Crystals that contain bromine: calculated formation energy, band gap, density and volume per atom

Below we give the formation energy, band gap, density and volume per atom for 8 crystals that contain bromine, as calculated with r2SCAN+D3(BJ)-ATM in the unnamed code.

| crystal | structure | formation energy (eV/atom) | band gap (eV) | density (g/cm³) | volume per atom (Å³) |
|---|---|---|---|---|---|
| InBrO | Fddd | −1.14 | 0.0 | 6.5 | 17.84 |
| MoPBr | P6_3mc | −0.34 | 0.2 | 5.9 | 19.25 |
| Nb2Br7Cl | Cm | −1.31 | 1.1 | 4.5 | 28.89 |
| TiPBr | P3m1 | −1.04 | 1.4 | 4.0 | 22.09 |
| Nb2Br3Cl5 | P1 | −1.46 | 1.1 | 3.8 | 26.57 |
| Ti4BrN4Cl3 | Fmm2 | −1.82 | 0.9 | 3.5 | 17.22 |
| Ti3Br2Cl4F6 | C2/m | −2.66 | 1.2 | 2.7 | 23.31 |
| HC4BrN | P-1 | 0.12 | 1.6 | 2.5 | 13.65 |

With 1.6 eV, HC4BrN reaches the largest band gap of the set. InBrO marks the other end with 0.0 eV. The band gap and the density run in opposite directions: where the band gap is larger, the density is usually lower. One exception is TiPBr: its band gap is larger than that of Ti4BrN4Cl3 (1.4 eV against 0.9 eV), yet its density is higher (4.0 g/cm³ against 3.5 g/cm³).